What follows are the calculated ionisation energy, minimum direct gap and electron affinity of 9 films with (001) faces. The method was PBE0@PBE, and the program was GPAW 26.7.0. Before these calculations, the structures had already been relaxed with r2SCAN.

\begin{tabular}{lrrrrr}
\hline
crystal & crystal structure & film & ionisation energy (eV) & minimum direct gap (eV) & electron affinity (eV) \\
\hline
CsClO4(001) & F-43m & 16.2 Å & 8.8 & 8.1 & 0.68 \\
HfSnO4(001) & P2\_1/c & 10.7 Å & 8.4 & 4.9 & 3.45 \\
SiO2(001) & C2/c & 13.7 Å & 8.5 & 4.8 & 3.70 \\
AgReO4(001) & I4\_1/a & 11.6 Å & 8.9 & 4.7 & 4.40 \\
AgCl(001) & rock salt & 16.6 Å & 7.1 & 4.6 & 3.81 \\
C(001) & Ia-3 & 6.7 Å, H-capped & 4.6 & 4.1 & 0.47 \\
SiGeO4(001) & P-42\_1m & 11.2 Å & 8.1 & 3.7 & 4.42 \\
Ge(001) & diamond & 7.1 Å, H-capped & 5.7 & 3.1 & 2.61 \\
KHgS(001) & C2/m & 14.2 Å & 3.9 & 2.6 & 1.47 \\
\hline
\end{tabular}

As a rule, the ionisation energy is higher where the minimum direct gap is larger. The tendency does not hold for HfSnO4(001) and AgReO4(001). Of the two, HfSnO4(001) has the larger minimum direct gap, at 4.9 eV compared with 4.7 eV. But its ionisation energy of 8.4 eV is lower than the 8.9 eV of AgReO4(001). AgReO4(001) has the highest ionisation energy in the table. The lowest belongs to KHgS(001).